**Distance to the site's neighbours, maximum gap near the Fermi level and change in volume per atom of point defects in crystals that contain tellurium**

For 8 point defects in crystals that contain tellurium I calculated the distance to the site's neighbours, maximum gap near the Fermi level and change in volume per atom with r2SCAN, running the calculations in VASP. The table lists the results.

\begin{tabular}{lrrrrr}
\hline
crystal & crystal structure & defect & mean distance to neighbours (Å) & max. gap near the Fermi level (eV) & change in volume (\%) \\
\hline
Cd4TeSe3 & P3m1 & In-doped, cell of 32 atoms & 2.79 & 0.725 & 1.11 \\
GaAgTe2 & I-42d & 12.5\% Hg & 2.81 & 0.654 & 0.96 \\
GaInCuAgTe4 & I-4 & 20\% Hg & 2.81 & 0.502 & 0.69 \\
Na2Ag2TeSe & P4mm & As-doped, cell of 24 atoms & 2.93 & 0.487 & -0.08 \\
CdPbTeSe & R3m & 14.3\% Cl & 3.17 & 0.573 & -0.49 \\
Li3SbTe4 & P-43m & P-doped, cell of 32 atoms & 2.60 & 0.655 & -2.17 \\
MgTe & wurtzite & 6.25\% Be & 2.51 & 3.134 & -2.43 \\
Li2Cu2TeSe & P4mm & As-doped, cell of 24 atoms & 2.61 & 1.151 & -2.78 \\
\hline
\end{tabular}

The distance to the site's neighbours is largest for CdPbTeSe with 14.3% Cl, at 3.17 Å, and smallest for MgTe with 6.25% Be, at 2.51 Å. Most crystals with a larger distance to the site's neighbours come out with a smaller maximum gap near the Fermi level.

This does not hold for In-doped Cd4TeSe3 and P-doped Li3SbTe4: In-doped Cd4TeSe3 has the larger distance to the site's neighbours of the two, 2.79 Å against 2.60 Å, and still the larger maximum gap near the Fermi level, 0.725 eV against 0.655 eV. The mean distance to the site's neighbours comes to 2.88 Å over the 4 crystals that contain selenium, and to 2.68 Å over all others.